# Point defects in crystals that contain silicon: distance to the site's neighbours and change in volume per atom

The 15 point defects in crystals that contain silicon in the table below were treated with HSE06 in the unnamed plane-wave code, and their calculated distance to the site's neighbours and change in volume per atom are listed.

```json
[
  {"crystal": "BaSi2", "crystal structure": "CdI2 type", "defect": "11.1% Sc", "mean distance to neighbours (Å)": 3.045, "change in volume (%)": -3.550},
  {"crystal": "CdSiP2", "crystal structure": "I-42d", "defect": "Pt-doped, cell of 40 atoms", "mean distance to neighbours (Å)": 2.363, "change in volume (%)": -1.660},
  {"crystal": "SrSiO3", "crystal structure": "cubic perovskite", "defect": "Ca-doped, cell of 40 atoms", "mean distance to neighbours (Å)": 2.547, "change in volume (%)": -0.811},
  {"crystal": "TiWSi3C5", "crystal structure": "P3m1", "defect": "N-doped, cell of 40 atoms", "mean distance to neighbours (Å)": 1.930, "change in volume (%)": -0.698},
  {"crystal": "Y2Si2O7", "crystal structure": "P2_1/m", "defect": "H-doped, cell of 44 atoms", "mean distance to neighbours (Å)": 1.746, "change in volume (%)": -0.351},
  {"crystal": "Si", "crystal structure": "Cmcm", "defect": "Zn-doped, cell of 60 atoms", "mean distance to neighbours (Å)": 2.471, "change in volume (%)": 0.201},
  {"crystal": "TiCoSi", "crystal structure": "P-62m", "defect": "Ni-doped, cell of 27 atoms", "mean distance to neighbours (Å)": 2.617, "change in volume (%)": 0.261},
  {"crystal": "HfNi2Si2", "crystal structure": "I4/mmm", "defect": "10% Cu", "mean distance to neighbours (Å)": 2.305, "change in volume (%)": 0.533},
  {"crystal": "AlCo2Si2", "crystal structure": "P-3m1", "defect": "Ga-doped, cell of 45 atoms", "mean distance to neighbours (Å)": 2.575, "change in volume (%)": 0.638},
  {"crystal": "WSi4C5", "crystal structure": "R3m", "defect": "Ga-doped, cell of 40 atoms", "mean distance to neighbours (Å)": 2.013, "change in volume (%)": 1.022},
  {"crystal": "WSi2", "crystal structure": "P6_222", "defect": "Pt-doped, cell of 27 atoms", "mean distance to neighbours (Å)": 2.632, "change in volume (%)": 1.639},
  {"crystal": "Hf3Si2", "crystal structure": "P4/mbm", "defect": "Sn-doped, cell of 30 atoms", "mean distance to neighbours (Å)": 2.840, "change in volume (%)": 1.836},
  {"crystal": "SiB3", "crystal structure": "Imma", "defect": "Bi-doped, cell of 64 atoms", "mean distance to neighbours (Å)": 2.196, "change in volume (%)": 2.207},
  {"crystal": "CdSiSnO5", "crystal structure": "C2/c", "defect": "In-doped, cell of 32 atoms", "mean distance to neighbours (Å)": 2.014, "change in volume (%)": 3.788},
  {"crystal": "Si3N4", "crystal structure": "P6_3/m", "defect": "8.33% Pb", "mean distance to neighbours (Å)": 2.033, "change in volume (%)": 5.235}
]
```

For the crystals in the table, the change in volume per atom and the distance to the site's neighbours appear to be unrelated. At 5.235 %, the change in volume per atom of Si3N4 with 8.33% Pb is the largest in the set. The smallest value, -3.550 %, belongs to BaSi2 with 11.1% Sc.